Values of outward shift of the neighbours, defect formation energy and maximum shift of a host atom were calculated for 9 point defects in crystals that contain indium using PET-MAD-S 1.6 in UPET 0.3.1 and are tabulated here.

| crystal | crystal structure | defect | mean outward shift of neighbours (Å) | defect formation energy (eV) | max. shift of a host atom (Å) |
|---|---|---|---|---|---|
| Al2GaInSe6 | Pm | Se vacancy (site 2 of 6), cell of 29 atoms | −0.49 | 1.82 | 0.6 |
| GaIn2Sb3 | P3m1 | Sb vacancy (next to 4 In), cell of 23 atoms | −0.39 | 2.56 | 0.6 |
| AlInSbAs | R3m | In-on-Sb antisite, cell of 28 atoms | −0.07 | 1.41 | 0.4 |
| Ta6In5 | P6_3/mmc | In vacancy (next to 2 In and 6 Ta), cell of 43 atoms | −0.05 | 1.74 | 0.2 |
| LaIn5Ir | P4/mmm | Ir-on-In antisite (12-fold site), cell of 28 atoms | −0.11 | 0.93 | 0.2 |
| Ga2In2AsN3 | R3m | N vacancy (next to 1 Ga and 3 In), cell of 31 atoms | −0.08 | 1.78 | 0.1 |
| Ta6InSn | Pm-3 | In vacancy, cell of 31 atoms | −0.07 | 3.82 | 0.1 |
| GaInAu | half-Heusler | Ga-on-Au antisite, cell of 24 atoms | 0.04 | 0.83 | 0.1 |
| Al2GaInO6 | R3 | Ga-on-Al antisite (site 2 of 2), cell of 40 atoms | 0.05 | 3.04 | 0.1 |

The Ga-on-Al antisite in Al2GaInO6 shows the largest outward shift of the neighbours in the table (0.05 Å). The smallest outward shift of the neighbours belongs to the Se vacancy in Al2GaInSe6 (−0.49 Å). Crystals with a larger maximum shift of a host atom tend to have a smaller outward shift of the neighbours, though not without exception. The In vacancy in Ta6In5 is an exception to this: its maximum shift of a host atom is larger than that of the N vacancy in Ga2In2AsN3 (0.2 Å against 0.1 Å), yet its outward shift of the neighbours is larger (−0.05 Å against −0.08 Å). All defects are neutral. Their energies refer to atoms exchanged with the pure elements.